Below are the density of states near the Fermi level, degree of spin polarisation near the Fermi level and maximum atomic spin moment of 10 crystals of two elements. These were computed, not measured. We used revTPSS as run in VASP. A prior relaxation with PBE supplied the crystal structures.

```
crystal         DOS within 0.2 eV of the Fermi level (states/eV per atom)  degree of spin polarisation (%)  max. spin moment of an atom (μB)
NiRu (P3m1)                                                           1.5                               11                             0.441
VO2 (P4_2/mnm)                                                        0.5                              100                             1.068
VO2 (rutile)                                                          0.5                              100                             1.072
Co5Cu3 (Pmm2)                                                         0.8                               57                             1.699
CoPd (R-3m)                                                           1.1                               74                             1.956
Fe5Ni (P-3m1)                                                         1.0                               67                             2.619
FeNi2 (Cmmm)                                                          0.8                               60                             2.805
MnZn3 (P-6m2)                                                         0.7                               17                             2.816
Fe5Pd (P-3m1)                                                         0.9                               63                             2.841
Fe5Pt3 (Im-3m)                                                        1.2                               77                             2.996
```

Fe5Pt3 had the largest maximum atomic spin moment in the table, 2.996 μB. NiRu had the smallest, 0.441 μB. Knowing the maximum atomic spin moment did not help to predict the density of states near the Fermi level here. The two were not clearly related. The 4 crystals that contain iron had a mean maximum atomic spin moment of 2.815 μB. The others averaged 1.509 μB.